### Table: band gap and mean nearest-neighbour distance of crystals that contain oxygen

Here are band gap and mean nearest-neighbour distance for 8 crystals that contain oxygen. None of these are measured. They were calculated with PBEsol in the unnamed code.

<table>
<tr><th>crystal</th><th>structure</th><th>band gap (eV)</th><th>mean nearest-neighbour distance (Å)</th></tr>
<tr><td>CdHClO</td><td>P6_3mc</td><td>2.4</td><td>1.72</td></tr>
<tr><td>Mg2HfTiO6</td><td>R3</td><td>3.8</td><td>1.97</td></tr>
<tr><td>MgTiO3</td><td>cubic perovskite</td><td>1.7</td><td>2.06</td></tr>
<tr><td>TiSi3O8</td><td>P-3m1</td><td>3.2</td><td>1.65</td></tr>
<tr><td>SiPb2O4</td><td>I4/mmm</td><td>1.4</td><td>2.03</td></tr>
<tr><td>Li4NbZn3O8</td><td>R-3m</td><td>0.0</td><td>2.03</td></tr>
<tr><td>Cu3O4</td><td>I4_1/amd</td><td>0.0</td><td>1.87</td></tr>
<tr><td>NaLaZr2O6</td><td>Fm-3m</td><td>2.6</td><td>2.22</td></tr>
</table>

In this table, mean nearest-neighbour distance and band gap show no clear relation. The largest mean nearest-neighbour distance in the table belongs to NaLaZr2O6. The smallest belongs to TiSi3O8.